The table lists electron affinity, ionisation energy and band gap for 13 single layers, calculated with LDA in GPAW. These calculations start from structures that had already been relaxed with PBE.

```
crystal        electron affinity (eV)  ionisation energy (eV)  band gap (eV)
Sb2Te3                           4.26                    4.99          0.730
Sb2S3                            4.46                    5.57          1.105
WMoSe2S2                         4.27                    5.74          1.468
MnPtSe2S2                        5.62                    5.86          0.239
InBiS3                           5.09                    6.68          1.587
CrI3                             4.81                    5.93          1.124
CrBr3                            5.08                    6.36          1.279
Bi6Te6Se2S                       4.92                    5.69          0.773
MoO3                             6.92                    8.60          1.681
CrCl3                            5.24                    6.70          1.465
BiSbI6                           4.06                    6.32          2.261
Sc2BiSbTe4Se2                    4.93                    5.56          0.627
MoS3                             5.42                    6.46          1.037
```

- No crystal here exceeds the ionisation energy of MoO3, which is 8.60 eV, and none falls below that of Sb2Te3, which is 4.99 eV.
- Crystals with a higher ionisation energy mostly have a larger band gap as well.
- An exception appears with MoS3 (ionisation energy 6.46 eV, band gap 1.037 eV) and WMoSe2S2 (ionisation energy 5.74 eV, band gap 1.468 eV): the crystal with the higher ionisation energy, MoS3, has the smaller band gap.
- Compare CrBr3 and BiSbI6. Their ionisation energies are nearly equal (6.36 eV against 6.32 eV), yet the band gap of CrBr3 is 1.279 eV and that of BiSbI6 is 2.261 eV.